The volume per atom and band gap of 11 crystals that contain oxygen were calculated with r2SCAN+D4 by means of VASP. The values are reported in the table below.

| crystal | structure | volume per atom (Å³) | band gap (eV) |
|---|---|---|---|
| BaMgO2 | P4/mmm | 16.6 | 0.7 |
| BaMg3O4 | Pm-3m | 13.4 | 0.8 |
| MgZn2In2O6 | R3m | 12.6 | 1.0 |
| Ag6AsPO6 | R3 | 13.6 | 1.7 |
| InHO2 | Pmn2_1 | 10.0 | 2.6 |
| H4C4NO | C2/c | 8.9 | 2.6 |
| LiSbO3 | R-3 | 11.1 | 3.8 |
| MgH2O2 | P-3m1 | 7.8 | 5.3 |
| CaCO3 | R-3c | 12.2 | 5.7 |
| SiO2 | P3_121 | 12.4 | 6.7 |
| BeO | zinc blende | 6.8 | 7.8 |

The volume per atom and the band gap are broadly related in the opposite sense, a larger volume per atom usually going with a smaller band gap. The tendency does not hold for SiO2 and H4C4NO. Here SiO2 has the larger volume per atom (12.4 Å³, against 8.9 Å³ for H4C4NO), but its band gap, 6.7 eV, is larger than the 2.6 eV found for H4C4NO.